We report the maximum zone-centre phonon frequency without LO shift and formation energy of 12 crystals of space group Pmm2, calculated at the PBE level with CP2K.

| crystal | max. phonon at Γ, no LO shift (cm⁻¹) | formation energy (eV/atom) |
|---|---|---|
| AlBSbN | 843 | 0.026 |
| Si2SnC | 724 | 0.511 |
| VWN2 | 631 | -0.780 |
| Al4SbP2N | 615 | -0.514 |
| ScTi2TlS6 | 423 | -1.229 |
| CsAlTeS | 386 | -0.815 |
| PtIrSi2 | 375 | -0.545 |
| Al4SbAs3 | 365 | -0.402 |
| AlInSbP | 349 | -0.226 |
| AlGaSbAs | 339 | -0.277 |
| AlInBiAs | 302 | -0.105 |
| Sn2TeN | 283 | 0.420 |

- We see no systematic dependence of formation energy on maximum zone-centre phonon frequency without LO shift here.
- Maximum zone-centre phonon frequencies without LO shift range from 283 cm⁻¹ for Sn2TeN to 843 cm⁻¹ for AlBSbN.
- Crystals that contain nitrogen (4 in total) have a mean maximum zone-centre phonon frequency without LO shift of 593 cm⁻¹, against 408 cm⁻¹ for the others.